## The density of states near the Fermi level and distance to the site's neighbours of point defects in crystals that contain molybdenum as calculated

Here we gather the calculated density of states near the Fermi level and distance to the site's neighbours of 13 point defects in crystals that contain molybdenum. Every value was obtained with rev-vdW-DF2 using Quantum ESPRESSO.

\begin{tabular}{lrrrr}
\hline
crystal & crystal structure & defect & DOS within 0.4 eV of the Fermi level (states/eV per atom) & mean distance to neighbours (Å) \\
\hline
TiMoTe2S2 & P-6m2 & Sc-doped, cell of 24 atoms & 0.740 & 2.5615 \\
Ta3MoSe8 & Cm & 6.25\% P & 0.597 & 2.4504 \\
TiMoTe3Se & P3m1 & Br-doped, cell of 24 atoms & 0.532 & 2.6587 \\
HfMoTeSe3 & P3m1 & Ta-doped, cell of 24 atoms & 0.522 & 2.6089 \\
MoTeSe & Pm & 25\% Sb & 0.452 & 2.7824 \\
Ti2WMoTe8 & P3m1 & I-doped, cell of 36 atoms & 0.426 & 2.8253 \\
TaMoTeSe3 & P3m1 & N-doped, cell of 24 atoms & 0.372 & 1.9948 \\
TiMoSe4 & P-6m2 & 25\% Nb & 0.371 & 2.5782 \\
MoSi2C3 & P3m1 & 25\% In & 0.363 & 2.1765 \\
NbWMo2Se8 & Pmm2 & As-doped, cell of 24 atoms & 0.356 & 2.5926 \\
TaMo3S8 & P-6m2 & Cl-doped, cell of 36 atoms & 0.335 & 2.5063 \\
TaMoS4 & P-6m2 & Te-doped, cell of 24 atoms & 0.323 & 2.7948 \\
W3MoTe4Se4 & Pm & 25\% Br & 0.305 & 2.6206 \\
\hline
\end{tabular}

Of all the crystals in the table, Sc-doped TiMoTe2S2 has the highest density of states near the Fermi level, at 0.740 states/eV per atom, whereas W3MoTe4Se4 with 25% Br has the lowest density of states near the Fermi level, at 0.305 states/eV per atom. For this set of crystals, the distance to the site's neighbours and the density of states near the Fermi level vary largely independently of one another.